### Computed mean nearest-neighbour distances for crystals of space group Amm2

The table below lists the mean nearest-neighbour distances of 15 crystals of space group Amm2, as calculated with r2SCAN in GPAW. The mean atomic mass is given by the composition and is therefore independent of the calculations reported here.

| crystal | mean atomic mass (u) | mean nearest-neighbour distance (Å) |
|---|---|---|
| SrTiO3 | 36.7 | 2.0946 |
| SrLaAuSi3 | 84.6 | 2.6811 |
| Ga2In2AsP3 | 67.1 | 2.4440 |
| AlB3Sb4 | 68.3 | 2.3322 |
| Mn2SeSO8 | 29.1 | 1.6548 |
| SnPbSb2Cl2O4 | 70.4 | 2.3727 |
| La2B3C | 53.7 | 1.8794 |
| CdCu2SnTeSe3 | 90.3 | 2.4987 |
| Ti2NbCN2 | 38.1 | 2.1367 |
| ZnCd3Se4 | 89.8 | 2.5521 |
| Al3GaSb4 | 79.7 | 2.6632 |
| Zn3CdO4 | 46.6 | 1.9779 |
| Al2In4B2Sb3As5 | 79.7 | 2.3785 |
| AlIn3SbAs3 | 89.7 | 2.5745 |
| VWBC | 64.4 | 2.0234 |

Among all entries, the mean nearest-neighbour distance is largest for SrLaAuSi3, with 2.6811 Å, and smallest for Mn2SeSO8, with 1.6548 Å. The table shows a tendency for mean atomic mass and mean nearest-neighbour distance to increase together, though not without exceptions. La2B3C and SrTiO3 form an exception: the higher mean atomic mass belongs to La2B3C (53.7 u, compared with 36.7 u), whereas its mean nearest-neighbour distance (1.8794 Å) is smaller than that of SrTiO3 (2.0946 Å). A further exception is found for CdCu2SnTeSe3 and SrLaAuSi3. The mean atomic mass of CdCu2SnTeSe3 is higher (90.3 u against 84.6 u), yet its mean nearest-neighbour distance is smaller than that of SrLaAuSi3 (2.4987 Å against 2.6811 Å).